# Computed minimum optical phonon frequency, minimum direct gap, formation energy and maximum zone-centre phonon frequency without LO shift of crystals that contain aluminium

The table below lists the minimum optical phonon frequency, minimum direct gap, formation energy and maximum zone-centre phonon frequency without LO shift of 12 crystals that contain aluminium. All values were calculated with PBEsol in the unnamed plane-wave code.

```
crystal      structure  min. optical phonon at Γ (cm⁻¹)  minimum direct gap (eV)  formation energy (eV/atom)  max. phonon at Γ, no LO shift (cm⁻¹)
AlInBAs3            Cm                            61.32                      0.4                       -0.07                                   599
Al4GaSb5           R3m                            34.13                      0.6                       -0.12                                   325
Al3Sb2P           Imm2                            61.45                      0.8                       -0.24                                   410
AlAgTe2          I-42d                            31.77                      1.1                       -0.30                                   311
Al4GaAs4P          R3m                            50.79                      1.2                       -0.43                                   435
Al4GaIn7N12       P3m1                            73.92                      0.5                       -0.43                                   731
TiAl2Ru          F-43m                           188.27                      0.5                       -0.56                                   380
AlCuSe2          I-42d                            61.20                      0.9                       -0.60                                   360
Al4GaN5            I-4                           245.67                      3.5                       -1.28                                   717
La2AlInO6          R-3                            38.76                      4.3                       -2.94                                   686
Al2O3              R3m                           224.58                      4.1                       -2.99                                   838
ScAl3O6             R3                           240.17                      5.3                       -3.19                                   708
```

As a rule, a larger minimum direct gap goes with a lower formation energy, though the rule need not hold for every pair. Compare AlAgTe2 with TiAl2Ru. The minimum direct gap is 1.1 eV for AlAgTe2 and 0.5 eV for TiAl2Ru. The formation energy, however, is -0.30 eV/atom for AlAgTe2 and -0.56 eV/atom for TiAl2Ru, so it is higher for AlAgTe2. The comparison of Al3Sb2P and Al4GaIn7N12 likewise runs against the tendency. Al3Sb2P has a minimum direct gap of 0.8 eV, which is larger than the 0.5 eV of Al4GaIn7N12. Its formation energy of -0.24 eV/atom is nevertheless higher than the -0.43 eV/atom of Al4GaIn7N12.

The calculations leave open whether each of these crystals can be made. Some exist only as proposals on paper.